I ran HSE03 calculations in VASP for 6 films with (110) faces that contain sulfur and collected their ionisation energy and band gap in the table below. Before these calculations, all structures had been relaxed with PBEsol.

| crystal | crystal structure | film | ionisation energy (eV) | band gap (eV) |
|---|---|---|---|---|
| TiSnS4(110) | Imma | 5.0 Å | 6.4 | 1.385 |
| CaS(110) | rock salt | 10.0 Å | 4.8 | 2.766 |
| HgS(110) | zinc blende | 12.5 Å | 5.9 | 1.048 |
| Pb2TeS(110) | P4/mmm | 12.6 Å | 4.6 | 0.822 |
| Sn2SeS(110) | – | 8 Å, S at the surface | 4.7 | 1.006 |
| TiS2(110) | I-42d | 5.7 Å | 6.9 | 1.648 |

- The band gap ranges from 0.822 eV for Pb2TeS(110) to 2.766 eV for CaS(110).
- Sorting the table by ionisation energy puts most crystals in a similar order by band gap, so a higher ionisation energy usually means a larger band gap.
- Not every crystal fits. Compared with CaS(110), TiSnS4(110) has a higher ionisation energy (6.4 eV versus 4.8 eV) but a smaller band gap (1.385 eV versus 2.766 eV).